Calculations with HSE06 in the unnamed plane-wave code give the densities of states near the Fermi level of the 12 crystals of space group P4/nmm shown in the table. Before the calculations, each structure was relaxed using r2SCAN. Note on the columns: the mean atomic mass is obtained from the formula, not from the calculations.

```json
[
  {"crystal": "YScSb", "DOS within 0.2 eV of the Fermi level (states/eV per atom)": 0.652, "mean atomic mass (u)": 85},
  {"crystal": "RhRu", "DOS within 0.2 eV of the Fermi level (states/eV per atom)": 0.818, "mean atomic mass (u)": 102},
  {"crystal": "Sc2Sb", "DOS within 0.2 eV of the Fermi level (states/eV per atom)": 0.694, "mean atomic mass (u)": 71},
  {"crystal": "TaSiP", "DOS within 0.2 eV of the Fermi level (states/eV per atom)": 0.174, "mean atomic mass (u)": 80},
  {"crystal": "TiVSi", "DOS within 0.2 eV of the Fermi level (states/eV per atom)": 0.527, "mean atomic mass (u)": 42},
  {"crystal": "BaMgGe", "DOS within 0.2 eV of the Fermi level (states/eV per atom)": 0.074, "mean atomic mass (u)": 78},
  {"crystal": "CrAl", "DOS within 0.2 eV of the Fermi level (states/eV per atom)": 0.289, "mean atomic mass (u)": 39},
  {"crystal": "ZrAu", "DOS within 0.2 eV of the Fermi level (states/eV per atom)": 0.430, "mean atomic mass (u)": 144},
  {"crystal": "TaSiSb", "DOS within 0.2 eV of the Fermi level (states/eV per atom)": 0.156, "mean atomic mass (u)": 110},
  {"crystal": "TiNbCu", "DOS within 0.2 eV of the Fermi level (states/eV per atom)": 0.737, "mean atomic mass (u)": 68},
  {"crystal": "BaMgSi", "DOS within 0.2 eV of the Fermi level (states/eV per atom)": 0.077, "mean atomic mass (u)": 63},
  {"crystal": "ScTiSi", "DOS within 0.2 eV of the Fermi level (states/eV per atom)": 0.542, "mean atomic mass (u)": 40}
]
```

The density of states near the Fermi level and the mean atomic mass show no clear relation in this table.